For 6 crystals of space group C222 that contain phosphorus, lattice parameter a, formation energy, lattice parameter b and band gap were calculated with r2SCAN, using GPAW 26.7.0. The results are collected below.

<table>
<tr><th>crystal</th><th>a (Å)</th><th>formation energy (eV/atom)</th><th>b (Å)</th><th>band gap (eV)</th></tr>
<tr><td>Al6AsP5</td><td>5.5149</td><td>-0.73</td><td>16.54</td><td>1.82</td></tr>
<tr><td>Al6SbAs4P</td><td>5.7332</td><td>-0.57</td><td>17.16</td><td>1.55</td></tr>
<tr><td>Al4Cu2AsPSe4</td><td>5.5578</td><td>-0.72</td><td>16.87</td><td>1.22</td></tr>
<tr><td>In6AsP5</td><td>5.9318</td><td>-0.39</td><td>17.79</td><td>0.86</td></tr>
<tr><td>In3As2P</td><td>6.0312</td><td>-0.39</td><td>18.08</td><td>0.39</td></tr>
<tr><td>In4Cu2AsPSe4</td><td>5.9065</td><td>-0.50</td><td>17.48</td><td>0.00</td></tr>
</table>

The order by lattice parameter a and the order by lattice parameter b are identical, without exception. A mean lattice parameter a of 5.9565 Å holds for the 3 crystals that contain indium. The rest average 5.6020 Å.

These results do not establish that all of the crystals can be synthesized, and some exist only as calculated structures.